Calculated defect formation energy and maximum shift of a host atom for gallium interstitials

Calculations with PET-OMAD-S in UPET 0.3.1 were carried out for 17 gallium interstitials, and the resulting defect formation energy and maximum shift of a host atom are tabulated below.

| crystal | crystal structure | defect | defect formation energy (eV) | max. shift of a host atom (Å) |
|---|---|---|---|---|
| Al11Ga | Amm2 | Ga interstitial, cell of 37 atoms | 2.3 | 0.66 |
| AlGa2InSe6 | R3 | Ga interstitial, cell of 31 atoms | -0.4 | 1.87 |
| Ga2InAs3 | Cm | Ga interstitial, cell of 25 atoms | 1.8 | 0.11 |
| GaIn4Sb5 | R3m | Ga interstitial, cell of 31 atoms | 0.9 | 2.68 |
| Ga2Cu | P4/mmm | Ga interstitial, cell of 25 atoms | 1.7 | 0.19 |
| Hf2Ga | I4/mcm | Ga interstitial, cell of 25 atoms | 3.6 | 0.68 |
| GaInAs2 | P-4m2 | Ga interstitial, cell of 33 atoms | 1.7 | 0.10 |
| Al2Ga4P5N | C2 | Ga interstitial, cell of 37 atoms | 2.4 | 0.22 |
| Ga2SbAs | R3m | Ga interstitial, cell of 29 atoms | 1.5 | 0.11 |
| Nb4GaSe8 | F-43m | Ga interstitial, cell of 27 atoms | 1.2 | 0.17 |
| GaInAsP | R3m | Ga interstitial, cell of 29 atoms | 2.0 | 1.33 |
| GaInTe2 | R-3m | Ga interstitial, cell of 29 atoms | 0.9 | 1.13 |
| Al2Ga3P5 | R3m | Ga interstitial, cell of 31 atoms | 2.7 | 0.23 |
| AlGa2P3 | Imm2 | Ga interstitial, cell of 31 atoms | 2.6 | 0.21 |
| Ga3BiP2 | I-4m2 | Ga interstitial, cell of 31 atoms | 1.6 | 0.16 |
| GaIn6As7 | Cm | Ga interstitial, cell of 29 atoms | 1.5 | 0.10 |
| AlGa2As3 | Imm2 | Ga interstitial, cell of 31 atoms | 2.1 | 0.18 |

The maximum shift of a host atom and the defect formation energy do not appear to be related in any clear way here. The highest defect formation energy in the table is found for the Ga interstitial in Hf2Ga (3.6 eV), the lowest for the Ga interstitial in AlGa2InSe6 (-0.4 eV). With atoms exchanged with the pure elements as reference, the energies of the neutral defects are given.